# Band gap and elastic constant C12 of crystals of four elements

Let's look at 11 crystals of four elements. We use VASP with PBEsol to calculate their band gap and elastic constant C12, and the table sums them up.

```
crystal     structure  band gap (eV)  C12 (GPa)
Sc2SnPbO6          R3           2.26      129.5
SiGeSn2O8         I-4           1.59      201.7
Mg2ZnCdTe4      P-4m2           1.45       22.6
AlCdAsSe          R3m           1.03       41.6
NbAu3Te3Se        R3m           0.82       21.0
AlGaBAs3         P3m1           0.24       44.5
Pt2Te2SeS        P3m1           0.00       63.5
NiRu2Si2Ge     P4/mmm           0.00      147.3
AlSb2P2N         P3m1           0.00       73.1
MgHg2AsP         P3m1           0.00       65.8
In4SbAsP2       P-42m           0.00       44.6
```

Knowing the band gap of a crystal here tells us little about its elastic constant C12. The elastic constant C12 runs from 21.0 GPa for NbAu3Te3Se up to 201.7 GPa for SiGeSn2O8. Group the 3 crystals that contain tellurium together, and their mean elastic constant C12 comes to 35.7 GPa. The rest come to 93.5 GPa. Keep in mind that PBEsol usually underestimates band gaps compared with measurements.